## Notes on change in volume per atom and distance to the site's neighbours of point defects in crystals that contain tellurium

The table below lists the change in volume per atom and distance to the site's neighbours of 10 point defects in crystals that contain tellurium, which I calculated with SevenNet-l3i5+D3(BJ) in SevenNet 0.13.0.

```
crystal	crystal structure	defect	change in volume (%)	mean distance to neighbours (Å)
RbCuTe	P4/nmm	25% Zn, +1% biaxial strain in the (001) plane	2.0	2.756
WMoTeS3	P3m1	Bi-doped, cell of 24 atoms	1.2	2.977
GaIn3Te2Se2	P3m1	Pb-doped, cell of 32 atoms	1.0	2.889
ZnTe	zinc blende	3.7% Cd	0.8	2.788
Mo4Te4Se3S	P3m1	I-doped, cell of 36 atoms	0.7	2.727
Ga4TeSe3	P3m1	16.7% As	0.1	2.430
Mo4TeS7	Pm	12.5% Re	0.0	2.485
Ga2In2TeSe3	P3m1	Bi-doped, cell of 32 atoms	0.0	2.755
Zn3Hg3Te5S	P3m1	11.1% Cu	-0.9	2.568
Hf2TeSeS2	Pm	Nb-doped, cell of 24 atoms	-2.0	2.648
```

Sorting by change in volume per atom roughly sorts by distance to the site's neighbours too, since larger changes in volume per atom tend to come with larger distances to the site's neighbours. Ga4TeSe3 with 16.7% As and Nb-doped Hf2TeSeS2 go against this. Ga4TeSe3 with 16.7% As has the larger change in volume per atom of the two, 0.1 % compared with -2.0 %, but its distance to the site's neighbours, 2.430 Å, is smaller than the 2.648 Å of Nb-doped Hf2TeSeS2. The distance to the site's neighbours ranges from 2.430 Å for Ga4TeSe3 with 16.7% As to 2.977 Å for Bi-doped WMoTeS3.